Computed volume per atom, density and formation energy for crystals of space group R-3m

The 16 crystals of space group R-3m in the table were treated with PBE in VASP, and their volume per atom, density and formation energy are given as calculated. The column of mean atomic mass is fixed by the composition and does not depend on the calculations.

\begin{tabular}{lrrrr}
\hline
crystal & volume per atom (Å³) & mean atomic mass (u) & density (g/cm³) & formation energy (eV/atom) \\
\hline
Rb3Au3Sb2 & 35.2 & 136.35 & 6.43 & -0.472 \\
Sn7Se5S2 & 27.0 & 92.14 & 5.67 & -0.423 \\
GePbCl4 & 26.7 & 70.27 & 4.37 & -0.906 \\
AgSn2 & 24.4 & 115.10 & 7.83 & 0.084 \\
Zn4SnSe5 & 20.8 & 77.51 & 6.18 & -0.407 \\
Mo3Sb2 & 19.8 & 106.27 & 8.93 & 0.128 \\
BaTa2Nb2O11 & 17.2 & 53.81 & 5.20 & -2.809 \\
HfTaV4 & 15.7 & 93.87 & 9.91 & -0.035 \\
CoIrRu2Si8 & 14.7 & 56.50 & 6.40 & -0.364 \\
Li4PdPtF12 & 14.3 & 30.96 & 3.60 & -1.924 \\
Ni3IrSi8 & 14.0 & 49.41 & 5.86 & -0.386 \\
YIn3N4 & 13.5 & 61.17 & 7.54 & -0.206 \\
ZrCdN2 & 13.1 & 57.91 & 7.31 & -0.692 \\
Sc4In3N7 & 12.2 & 44.45 & 6.06 & -0.938 \\
Fe3Ni2 & 11.5 & 56.98 & 8.20 & 0.043 \\
Al3P3N8 & 8.5 & 20.42 & 4.00 & -0.623 \\
\hline
\end{tabular}

Ordered by volume per atom, the crystals fall roughly into the same order of mean atomic mass. One departure from this trend concerns Li4PdPtF12 and Fe3Ni2. Although the volume per atom of Li4PdPtF12 is larger (14.3 Å³ versus 11.5 Å³), its mean atomic mass is lower (30.96 u versus 56.98 u). The same irregularity appears for BaTa2Nb2O11 relative to YIn3N4: a larger volume per atom of 17.2 Å³, compared with 13.5 Å³, goes with a lower mean atomic mass of 53.81 u, compared with 61.17 u. The volume per atom ranges from 8.5 Å³ for Al3P3N8 to 35.2 Å³ for Rb3Au3Sb2. A mean volume per atom of 11.8 Å³ is found for the 4 crystals that contain nitrogen, compared with 20.1 Å³ for all others. Calculations of this kind do not show whether all of these crystals can be made, and some of them exist only on paper.